Computed values: elastic constant C13, volume per atom, elastic constant C11 and elastic constant C33 of crystals that contain chromium

The table covers 10 crystals that contain chromium. Its columns give the elastic constant C13, volume per atom, elastic constant C11 and elastic constant C33. Every value comes from a calculation with MACE-MPA-0 in MACE 0.3.16.

| crystal | structure | C13 (GPa) | volume per atom (Å³) | C11 (GPa) | C33 (GPa) |
|---|---|---|---|---|---|
| K3LiCr2O8 | P-3m1 | 9 | 15.8 | 50 | 83.0 |
| LaCrSi | P4/nmm | 49 | 21.0 | 81 | 90.2 |
| TiCr2WC2 | P4mm | 143 | 10.8 | 477 | 500.6 |
| CrC | WC type | 164 | 8.2 | 465 | 588.6 |
| Ba2CrSi2O8 | P4bm | 43 | 15.0 | 162 | 102.6 |
| CrAlNi6 | P4/mmm | 141 | 11.2 | 351 | 249.9 |
| Nb2CrN3 | I4/mmm | 152 | 10.5 | 353 | 466.8 |
| Cr7Mo6 | R-3m | 139 | 13.7 | 286 | 321.3 |
| RbK2Cr2AgO8 | P-3m1 | 19 | 17.6 | 39 | 58.0 |
| TaCr2W2 | I4/mmm | 198 | 14.9 | 477 | 463.7 |

In elastic constant C13, TaCr2W2 leads the table with 198 GPa. K3LiCr2O8 comes last with 9 GPa. The elastic constant C11 tends to follow the elastic constant C13. It is mostly higher where the elastic constant C13 is higher. CrC and TiCr2WC2 break the tendency. With 164 GPa, the elastic constant C13 of CrC is higher than the 143 GPa of TiCr2WC2. Its elastic constant C11, 465 GPa, is lower than the 477 GPa of TiCr2WC2.